# Table of change in volume per atom and density of states near the Fermi level for point defects in crystals that contain vanadium

Each row holds one of 6 point defects in crystals that contain vanadium. The columns give the change in volume per atom and density of states near the Fermi level, calculated with BEEF-vdW in VASP 6.6.1.

```
crystal  crystal structure                      defect  change in volume (%)  DOS within 0.4 eV of the Fermi level (states/eV per atom)
V3Ge                 Pm-3n  Sn-doped, cell of 32 atoms                   1.7                                                      1.290
V3Co                 Pm-3n  Pt-doped, cell of 32 atoms                   1.5                                                      1.167
V3Sn                 Pm-3n                    16.7% Mo                   1.6                                                      1.232
V3Cu2               I4/mmm  Pd-doped, cell of 25 atoms                   1.0                                                      0.855
VB2                 P6/mmm   W-doped, cell of 24 atoms                   1.8                                                      0.417
VIr                 P4/mmm  Nb-doped, cell of 32 atoms                   1.1                                                      1.101
```

W-doped VB2 has the largest change in volume per atom, with 1.8 %. Pd-doped V3Cu2 has the smallest, with 1.0 %. The density of states near the Fermi level varies without a clear pattern when the crystals are compared by change in volume per atom.